This page collects 12 crystals of space group P-62m together with their lattice parameter a and density, which we calculated with TPSS using VASP. The mean atomic mass is not a result of the calculations but follows directly from the chemical formula.

```
crystal  mean atomic mass (u)  a (Å)  density (g/cm³)
NbCrSi                   57.7  6.609            6.933
PdPtP                   110.8  6.366           12.503
FeNiSb                   78.8  6.230            8.859
NiPdP                    65.4  5.976            8.725
MnNiP                    48.2  5.815            7.198
FeNiP                    48.5  5.741            7.540
ZrO                      53.6  5.282            6.907
Ta2NbN3                  82.8  5.237           11.826
TaN                      97.5  5.219           14.076
NbV2N3                   39.5  5.043            6.377
PtRu2                   132.4  4.734           15.576
NiRu2                    86.9  4.583           11.440
```

Of all the crystals in the table, NbCrSi has the largest lattice parameter a at 6.609 Å, while NiRu2 has the smallest at 4.583 Å. The lattice parameter a does not follow the density in any recognisable pattern across this set. Although the density of NbCrSi (6.933 g/cm³) is almost equal to that of ZrO (6.907 g/cm³), the two crystals differ markedly in lattice parameter a: 6.609 Å against 5.282 Å.